**Summary of lattice parameter a and density for crystals with the rock-salt structure**

The table below lists the lattice parameter a and density of 14 crystals with the rock-salt structure, calculated at the SevenNet-0+D3(BJ) level with SevenNet 0.13.0. Unlike the other columns, the mean atomic mass is fixed by the formula and not calculated.

\begin{tabular}{lrrr}
\hline
crystal & a (Å) & density (g/cm³) & mean atomic mass (u) \\
\hline
AlN & 4.03 & 4.16 & 20.49 \\
LiCl & 5.05 & 2.18 & 21.20 \\
KCl & 6.27 & 2.01 & 37.27 \\
ZnO & 4.30 & 6.79 & 40.69 \\
SrO & 5.16 & 5.00 & 51.81 \\
RbF & 5.66 & 3.83 & 52.23 \\
KBr & 6.55 & 2.81 & 59.50 \\
CdS & 5.43 & 5.98 & 72.23 \\
CsF & 6.04 & 4.58 & 75.95 \\
RbBr & 6.89 & 3.36 & 82.69 \\
KI & 7.02 & 3.19 & 83.00 \\
SrSe & 6.22 & 4.60 & 83.30 \\
CsBr & 7.28 & 3.66 & 106.41 \\
CsI & 7.69 & 3.80 & 129.91 \\
\hline
\end{tabular}

Crystals whose lattice parameter a is larger mostly show a higher mean atomic mass as well. This does not hold for every pair. KCl has the larger lattice parameter a (6.27 Å against 5.43 Å for CdS), yet its mean atomic mass is lower: 37.27 u against 72.23 u. A similar lattice parameter a does not guarantee a similar mean atomic mass. KCl (6.27 Å) and SrSe (6.22 Å) have mean atomic masses of 37.27 u and 83.30 u respectively.